Table of crystals that contain indium with minimum direct gaps

We calculated the minimum direct gaps of 11 crystals that contain indium. The method was LAK. The calculations ran in VASP. The crystal structures were relaxed beforehand with r2SCAN. Note the difference between the columns. The mean atomic mass follows from the formula, not from the calculations.

```
crystal     structure  mean atomic mass (u)  minimum direct gap (eV)
AlGaInP3       P6_3mc                 50.74                    1.921
AlGaIn2N4        P3m1                 47.80                    1.140
GaIn3S4         I-42m                 67.80                    0.639
AlIn6Sb7           R3                112.02                    0.552
GaInTe2        I4/mcm                109.94                    0.206
AlIn5Sb6           Cm                110.97                    0.549
LaInO3           Pnma                 60.35                    3.844
Sc2In2P3F3         C2                 46.95                    1.075
In8As5P3         Amm2                 86.63                    0.875
YAlIn2N4          I-4                 50.19                    2.261
Al2GaIn2P5        R3m                 50.82                    1.996
```

No crystal in the table has a minimum direct gap above that of LaInO3, which is 3.844 eV. No crystal has one below that of GaInTe2, which is 0.206 eV. Compare the minimum direct gap with the mean atomic mass. Where the minimum direct gap is larger, the mean atomic mass tends to be lower. Not every pair follows the trend. For LaInO3, the minimum direct gap is 3.844 eV and the mean atomic mass is 60.35 u. For Sc2In2P3F3, they are 1.075 eV and 46.95 u. So LaInO3 has the larger minimum direct gap but the higher mean atomic mass.